# Calculated lattice parameter a, bulk modulus and Young's modulus for crystals of space group P-31m that contain carbon

The table lists the lattice parameter a, bulk modulus and Young's modulus of 6 crystals of space group P-31m that contain carbon, calculated with MACE-MPA-0 in MACE.

```
crystal,a (Å),bulk modulus (GPa),Young's modulus (GPa)
Ta2C,5.419,295.62,312.0
Nb6CN2,5.389,252.42,244.9
Zr6C5N,5.683,227.57,355.0
Hf4CS2N,5.859,172.17,253.8
Zr4Al2CO,5.681,122.57,169.9
Mn2FeC6N6,6.034,78.72,101.3
```

Crystals with a larger lattice parameter a tend to have a lower bulk modulus, though not in every case. Compared with Nb6CN2, Ta2C has the larger lattice parameter a (5.419 Å against 5.389 Å) and still the higher bulk modulus (295.62 GPa against 252.42 GPa).